Point defects in crystals that contain indium: maximum shift of a host atom and defect formation energy

Calculations with PBE in the unnamed plane-wave code give the maximum shift of a host atom and defect formation energy of the 21 point defects in crystals that contain indium listed here.

\begin{tabular}{lrrrr}
\hline
crystal & crystal structure & defect & max. shift of a host atom (Å) & defect formation energy (eV) \\
\hline
GaInS3 & R3c & Ga vacancy, cell of 29 atoms & 0.20 & 4.5 \\
AlInBiAs & Pm & As interstitial, cell of 33 atoms & 1.25 & 1.1 \\
Al3Ga2InN6 & P3m1 & Ga vacancy (site 1 of 2), cell of 47 atoms & 0.21 & 6.7 \\
KIn9Co2 & P6/mmm & In vacancy (2-fold site), cell of 23 atoms & 0.17 & 1.5 \\
AlInCu2O4 & P-3m1 & O vacancy (next to 3 Al and 1 Cu), cell of 31 atoms & 0.47 & 5.0 \\
Ga3InCd2O8 & R-3m & In interstitial, cell of 29 atoms & 1.85 & 5.0 \\
YScInN3 & P3m1 & H interstitial, cell of 25 atoms & 0.12 & 1.2 \\
GaIn2B3P3N3 & P31m & Ga-on-In antisite, cell of 36 atoms & 0.13 & -0.9 \\
Ga3InSb2As2 & P3m1 & As vacancy (next to 4 Ga), +1.6\% biaxial strain in the (0001) plane, cell of 31 atoms & 0.64 & 2.3 \\
Zn2In2CdO6 & R3m & In-on-Cd antisite, cell of 44 atoms & 0.24 & -0.8 \\
InAu7O4 & C2/m & O interstitial, cell of 37 atoms & 2.08 & -1.1 \\
In2Ni3S2 & R-3m & N interstitial, cell of 29 atoms & 0.39 & 2.8 \\
Al3In2As5 & C2 & In-on-As antisite (site 3 of 3), cell of 40 atoms & 0.24 & 3.2 \\
Al3In & R-3m & H interstitial, −1.5\% biaxial strain in the (111) plane, cell of 37 atoms & 0.21 & 0.6 \\
In5As3P2 & Imm2 & O interstitial, cell of 31 atoms & 0.59 & -1.3 \\
GaInSb2 & P-4m2 & Ga-on-Sb antisite, cell of 32 atoms & 0.24 & 1.1 \\
Ga3InO6 & R3 & Ga vacancy (site 1 of 3), cell of 39 atoms & 0.39 & 8.4 \\
In2Te3 & Immm & Te vacancy (site 4 of 4), cell of 29 atoms & 0.18 & -0.7 \\
GaInAsN & R3m & As-on-Ga antisite, cell of 28 atoms & 0.07 & 1.8 \\
AlIn2As3 & P3m1 & Al vacancy (site 1 of 2), cell of 47 atoms & 0.16 & 3.6 \\
Hf3InN4 & Pm-3m & Hf-on-In antisite, cell of 32 atoms & 0.05 & -4.6 \\
\hline
\end{tabular}

Of the crystals in the table, the O interstitial in InAu7O4 has the largest maximum shift of a host atom at 2.08 Å, and the Hf-on-In antisite in Hf3InN4 has the smallest, at 0.05 Å. No consistent pattern links the maximum shift of a host atom to the defect formation energy in these data. A mean maximum shift of a host atom of 1.01 Å is found for the 5 crystals that contain oxygen, against 0.30 Å for all other entries. These are neutral defects, and the stated energies correspond to exchanging atoms with the pure elements.